Here we look at 21 crystals that contain indium. Their minimum direct gaps were calculated in Quantum ESPRESSO with WC, and the table below shows the results. The crystal structures used here had been relaxed beforehand with PBEsol. The mean atomic mass is included for comparison. It follows from the formula rather than from any calculation.

```
crystal            minimum direct gap (eV)  mean atomic mass (u)
Sc3InO6 (R3)                           3.9                    35
Al2InN3 (I-4m2)                        1.7                    35
Al2InN3 (Immm)                         2.5                    35
Sc5InN6 (P-3m1)                        1.2                    35
Sc2GaInO6 (P-3m1)                      2.1                    37
AlInO3 (R3c)                           2.4                    38
YAl2InN4 (Pmmm)                        1.2                    39
ScAlIn2O6 (R-3)                        2.4                    40
Al3InP4 (P-43m)                        1.6                    40
Sc3In2N5 (R-3m)                        1.8                    43
AlGa3In2N6 (P31m)                      1.2                    46
GaInCu2O4 (P-3m1)                      1.0                    47
Zn2GaIn3O8 (R-3m)                      1.4                    48
YScInN3 (Imm2)                         1.5                    48
Y3AlIn2N6 (P31m)                       0.9                    51
Ga3InP4 (P-4m2)                        1.2                    56
Al3In2As3P2 (R3m)                      0.9                    60
Al3InAs4 (Cm)                          1.1                    62
In2HgS4 (I-4)                          1.0                    80
InTlS2 (R-3m)                          1.0                    96
In2HgTe4 (I-4)                         0.5                   134
```

There is a general tendency in the table for the minimum direct gap to decrease as the mean atomic mass increases. You can see an exception in Sc3In2N5 and Sc5InN6: Sc3In2N5 has the higher mean atomic mass of the two, 43 u compared with 35 u, and still its minimum direct gap (1.8 eV) is larger than that of Sc5InN6 (1.2 eV). Averaged over the 6 crystals that contain oxygen, the minimum direct gap comes to 2.2 eV, compared with 1.3 eV for the rest of the table.